# Computed minimum direct gaps of crystals that contain oxygen

Calculations with RPBE in VASP gave the minimum direct gaps for 12 crystals that contain oxygen, which are tabulated below. All calculations used structures previously relaxed with PBE. Unlike the other columns, the mean atomic mass was derived from the formula rather than calculated.

```
crystal,structure,mean atomic mass (u),minimum direct gap (eV)
Ba2LaTaO6,R-3,69,3.8
HfSnO4,P-4m2,60,1.9
Ba2HfTiO6,Pmm2,60,2.8
HfZnO3,Cm,58,3.2
Ba2ZrSnO6,Fm-3m,58,3.8
Sr2ZrHfO6,P4/mcc,54,3.9
LuScO3,I4/mcm,54,2.9
LaLuNb2O8,I-4,52,4.0
ScNbO4,P-4m2,34,2.2
Zn2SiO4,I4/mmm,32,2.3
YAl6InO12,P1,28,3.7
TiSiO4,I4_1md,23,1.6
```

The calculations placed LaLuNb2O8 at the top of the range in minimum direct gap, with 4.0 eV, and TiSiO4 at the bottom, with 1.6 eV. We found no systematic connection between the minimum direct gap and the mean atomic mass here.